### Calculated band gaps of crystals that contain oxygen

Calculations with HSE06@PBE in GPAW gave the band gaps of the 8 crystals that contain oxygen shown below. Relaxation of the structures was done separately, with PBE, before the present calculations. The mean atomic mass follows directly from each formula and is not a calculated quantity.

```
crystal     structure  band gap (eV)  mean atomic mass (u)
CaHf2PbO6      P4/mmm          4.474                  70.0
MgZnAl4O8       F-43m          6.138                  23.3
SnSiO4           P6_3          4.744                  35.1
NaAlGaAgO4       P3m1          1.748                  36.4
Au2AsPO8           C2          3.509                  52.3
ZrHf2SnO8       I-42m          5.275                  57.9
Ba2CaZr3O9       Amm2          5.157                  48.8
MgTa2O6      P4_2/mnm          4.711                  53.6
```

MgZnAl4O8 shows the largest band gap of the set, 6.138 eV, and NaAlGaAgO4 the smallest, 1.748 eV. The mean atomic mass and the band gap show no evident connection here.